## Calculated change in volume per atom and distance to the site's neighbours of point defects in crystals that contain copper

This page gives calculated change in volume per atom and distance to the site's neighbours for 12 point defects in crystals that contain copper. The calculations were done in VASP 6.6.1 at the PBEsol level.

| crystal | crystal structure | defect | change in volume (%) | mean distance to neighbours (Å) |
|---|---|---|---|---|
| ScGaCu2O4 | P-3m1 | 12.5% Cd | 2.2 | 2.1273 |
| ZnCuO2 | P3m1 | 11.1% Bi | 3.6 | 2.2266 |
| NiCu | CsCl type | 12.5% Ge | 0.8 | 2.4019 |
| Cu2ZnSnSe4 | I-4 | W-doped, cell of 40 atoms | -1.0 | 2.4198 |
| CuP2 | P2_1/c | Zn-doped, cell of 24 atoms | 1.1 | 2.4218 |
| ZnCu2GeSe4 | I-4 | Al-doped, cell of 32 atoms | 1.0 | 2.4281 |
| Cu3AsS4 | P-43m | Sn-doped, cell of 32 atoms | 1.3 | 2.4440 |
| Al6Cu2Ru | P-3m1 | Pd-doped, cell of 36 atoms | 0.6 | 2.5515 |
| SrCu2Sb2 | P4/nmm | 12.5% Cd | 0.2 | 2.7026 |
| Ti3Cu | Cu3Au type | V-doped, cell of 32 atoms | -0.7 | 2.7246 |
| Al5CuWMo | P4/mmm | 20% Ge | 0.0 | 2.7620 |
| In4CuAg | I422 | Pt-doped, cell of 24 atoms | -1.2 | 2.7950 |

On the whole, the change in volume per atom and the distance to the site's neighbours move in opposite directions: a larger change in volume per atom tends to come with a smaller distance to the site's neighbours. Pd-doped Al6Cu2Ru and W-doped Cu2ZnSnSe4 go the other way. Although the change in volume per atom of Pd-doped Al6Cu2Ru (0.6 %) is larger than that of W-doped Cu2ZnSnSe4 (-1.0 %), the distance to the site's neighbours of Pd-doped Al6Cu2Ru (2.5515 Å) is larger than that of W-doped Cu2ZnSnSe4 (2.4198 Å). The largest distance to the site's neighbours in the table belongs to Pt-doped In4CuAg (2.7950 Å), the smallest distance to the site's neighbours to ScGaCu2O4 with 12.5% Cd (2.1273 Å).